We calculated the volume per atom, density and band gap of 10 crystals of space group P3m1 that contain silicon with PBE, using GPAW 26.7.0, and the results are listed below. Band gaps calculated with PBE are usually smaller than measured ones. Calculations of this kind do not tell us whether all of these crystals can actually be made. Some of them exist only on paper.

```
crystal,volume per atom (Å³),density (g/cm³),band gap (eV)
Si3Ge2C5,11.257,4.3,1.835
TiSi7C8,10.890,3.2,0.955
HfSi7C8,11.214,4.4,0.886
Ti3Pt3SiGe2,17.630,9.4,0.862
ZrSi7C8,11.222,3.6,0.828
Li18Ga5Si3,16.053,2.2,0.000
TaSi2C3,11.779,6.4,0.000
Si7C5,11.779,3.0,0.000
NbSiSnC,17.752,5.9,0.000
YAl2SiGe,20.619,3.9,0.000
```

In the series TiSi7C8 0.955 eV, ZrSi7C8 0.828 eV, HfSi7C8 0.886 eV, only one element changes, moving down a group, but the band gap neither rises nor falls throughout. On the whole, a larger volume per atom goes with a smaller band gap in this table. Expect some exceptions. Not every pair follows this. For Ti3Pt3SiGe2 the volume per atom is 17.630 Å³ and the band gap is 0.862 eV. For TaSi2C3 they are 11.779 Å³ and 0.000 eV. So the larger volume per atom here comes with the larger band gap. Si3Ge2C5 and HfSi7C8 have nearly the same volume per atom (11.257 Å³ and 11.214 Å³), but their band gap differs clearly: 1.835 eV against 0.886 eV.